**Surface energy and mean nearest-neighbour distance of films that contain lanthanum**

Calculated surface energy and mean nearest-neighbour distance for 10 films that contain lanthanum follow. Method: PET-MAD-S 1.6, program: UPET.

```
crystal,crystal structure,film,surface energy (J/m²),mean nearest-neighbour distance (Å)
LaRu2P2(101),I4/mmm,11.4 Å,1.65,2.473
LaAl2BiO6(100),I-42m,10.7 Å,1.43,1.968
LaAl3Cu(100),I4mm,4.3 Å,1.34,2.580
LaPd2Ge2(100),I4/mmm,8.8 Å,1.24,2.600
La2Sn(10-10),P6_3/mmc,14.7 Å,0.97,3.222
La4BiSb(100),I4mm,4.7 Å,0.83,3.214
LaMgAg2(110),Heusler,5.0 Å,0.80,2.907
LaAu(110),CsCl type,5.3 Å,0.78,3.021
SrLa(11-20),WC type,9.6 Å,0.57,3.503
LaTe(001),rock salt,16.0 Å,0.41,3.176
```

The table shows mean nearest-neighbour distance falling as surface energy rises. Crystals with a higher surface energy mostly have a smaller mean nearest-neighbour distance. Compare La2Sn(10-10) and LaAu(110): surface energy is 0.97 J/m² and 0.78 J/m², mean nearest-neighbour distance is 3.222 Å and 3.021 Å. So La2Sn(10-10) has the higher surface energy but the larger mean nearest-neighbour distance. Of all entries, LaRu2P2(101) shows the highest surface energy (1.65 J/m²) and LaTe(001) the lowest (0.41 J/m²).